**A table of densities of states near the Fermi level for crystals that contain tin**

We calculated the densities of states near the Fermi level for 9 crystals that contain tin and collected the results in the table below. The method was PBE, and the program was Elk 10.4.9. Before these calculations, the crystal structures had been relaxed with PBEsol. We did not calculate the mean atomic mass. It came straight from the formula of each crystal.

| crystal | structure | mean atomic mass (u) | DOS within 0.2 eV of the Fermi level (states/eV per atom) |
|---|---|---|---|
| Ta3Sn | Pm-3n | 165 | 1.161 |
| SnPb | rock salt | 163 | 0.585 |
| GeSnPbC | P3m1 | 103 | 0.510 |
| CuAuSn2 | Pmma | 124 | 0.349 |
| Au3PtSn4 | P2/m | 158 | 0.343 |
| Cu3PtSn4 | P2/m | 108 | 0.331 |
| CuAg2Sn | Pm | 99 | 0.273 |
| Na2HgSn | F-43m | 91 | 0.157 |
| Na6ZnSn2 | C2/m | 49 | 0.106 |

As a rule, a higher density of states near the Fermi level went along with a higher mean atomic mass in this table. The rule was a tendency, and it had exceptions. Not all crystals followed this. Compared with Au3PtSn4, GeSnPbC had a higher density of states near the Fermi level, 0.510 states/eV per atom against 0.343 states/eV per atom, and still a lower mean atomic mass, 103 u against 158 u. Looking down the density of states near the Fermi level column, we found the largest value for Ta3Sn (1.161 states/eV per atom) and the smallest for Na6ZnSn2 (0.106 states/eV per atom).